**Crystals of space group Pm that contain palladium, calculated mean nearest-neighbour distance and shear modulus**

Entries: 8 crystals of space group Pm that contain palladium. For each, mean nearest-neighbour distance and shear modulus as calculated with EAM (LAMMPS).

```
crystal         mean nearest-neighbour distance (Å)  shear modulus (GPa)
FeCo2Ni2Pd3                                  2.5688                52.20
Co2Pd5Pt                                     2.6393                63.44
Co2Ni8PdPt                                   2.4726                67.08
FeCoNi8PdPt                                  2.4726                64.84
Co10NiPd5                                    2.5334                51.51
CoCuAu2Pd2                                   2.6604                43.59
Fe2Ni4PdPt                                   2.5080                54.31
Fe3Co3Ni3Pd2Pt                               2.5217                51.13
```

- Co2Ni8PdPt has the highest shear modulus in the table, 67.08 GPa. CoCuAu2Pd2 has the lowest, 43.59 GPa.
- Crystals with a larger mean nearest-neighbour distance mostly have a lower shear modulus.
- Co2Pd5Pt and Fe3Co3Ni3Pd2Pt go against the trend. Mean nearest-neighbour distance: 2.6393 Å and 2.5217 Å. Shear modulus: 63.44 GPa and 51.13 GPa, so the shear modulus of Co2Pd5Pt is higher.
- Crystals that contain platinum: 5, mean shear modulus 60.16 GPa. All others: mean 49.10 GPa.